Here are 14 crystals that contain magnesium with their band gap, formation energy, Young's modulus and bulk modulus. Every value comes from a PBEsol calculation run in VASP.

| crystal | structure | band gap (eV) | formation energy (eV/atom) | Young's modulus (GPa) | bulk modulus (GPa) |
|---|---|---|---|---|---|
| Mg6TeSeS4 | P3 | 2.61 | −1.27 | 42.9 | 51.46 |
| Na2MgSe2 | Ibam | 2.08 | −1.12 | 27.6 | 26.54 |
| CaMg2CdSe4 | Cm | 1.89 | −1.16 | 25.6 | 43.00 |
| MgZnSe2 | I-42d | 1.87 | −0.93 | 53.8 | 56.13 |
| Mg2HgC3N6 | C2/m | 1.47 | −0.30 | 71.1 | 96.81 |
| MgSiAs2 | Pna2_1 | 1.34 | −0.28 | 69.7 | 62.22 |
| Mg3Zn2CdO6 | P31m | 1.26 | −2.02 | 101.8 | 125.86 |
| Mg2HgS3 | P3m1 | 1.05 | −0.99 | 46.3 | 58.58 |
| MgZn5O6 | C2 | 1.00 | −1.69 | 111.0 | 141.15 |
| MgZnCdSnO4 | Pmmm | 0.00 | −1.37 | 142.9 | 143.70 |
| Mg2CdAg | Heusler | 0.00 | −0.18 | 61.7 | 61.96 |
| Li2MgAg | P4/mmm | 0.00 | −0.15 | 40.6 | 36.04 |
| MgFe3O4 | Pm-3m | 0.00 | −1.35 | 179.6 | 190.67 |
| MgZr2N3Cl | P4/mmm | 0.00 | −1.55 | 196.2 | 166.08 |

Of all the crystals here, MgFe3O4 has the highest bulk modulus (190.67 GPa) and Na2MgSe2 the lowest (26.54 GPa). The bulk modulus generally follows the Young's modulus. Crystals with a higher Young's modulus mostly show a higher bulk modulus, even if not all of them do. Not every crystal fits. Na2MgSe2 has a Young's modulus of 27.6 GPa and CaMg2CdSe4 one of 25.6 GPa, so the Young's modulus of Na2MgSe2 is higher. Yet the bulk modulus of Na2MgSe2 is lower: 26.54 GPa against 43.00 GPa. On average, the bulk modulus is 150.34 GPa for the 4 crystals that contain oxygen and 65.88 GPa for the others.